# Crystals of space group P6_3/mmc, minimum direct gaps from calculation

Table contents: minimum direct gaps of 16 crystals of space group P6_3/mmc, from PBE0@PBE calculations performed with GPAW 26.7.0. Crystal structures were relaxed beforehand with PBE. The mean atomic mass column is obtained from composition alone, not from the calculations.

| crystal | minimum direct gap (eV) | mean atomic mass (u) |
|---|---|---|
| CaHCl | 5.8 | 26 |
| C | 7.0 | 12 |
| NaNbO2 | 3.0 | 37 |
| GaInO3 | 3.8 | 47 |
| NaLiO | 5.1 | 15 |
| Ba3Nb2PbO9 | 4.9 | 63 |
| Ba3SrNb2O9 | 6.0 | 55 |
| Si | 2.3 | 28 |
| WN2 | 2.8 | 71 |
| LiBC | 2.5 | 10 |
| Li3Sb | 3.1 | 36 |
| LuGaO3 | 5.0 | 59 |
| LaGaO3 | 4.8 | 51 |
| CsMgCl3 | 7.2 | 53 |
| YAlO3 | 6.3 | 33 |
| YGaO3 | 5.1 | 41 |

No clear relation between minimum direct gap and mean atomic mass is apparent in this set.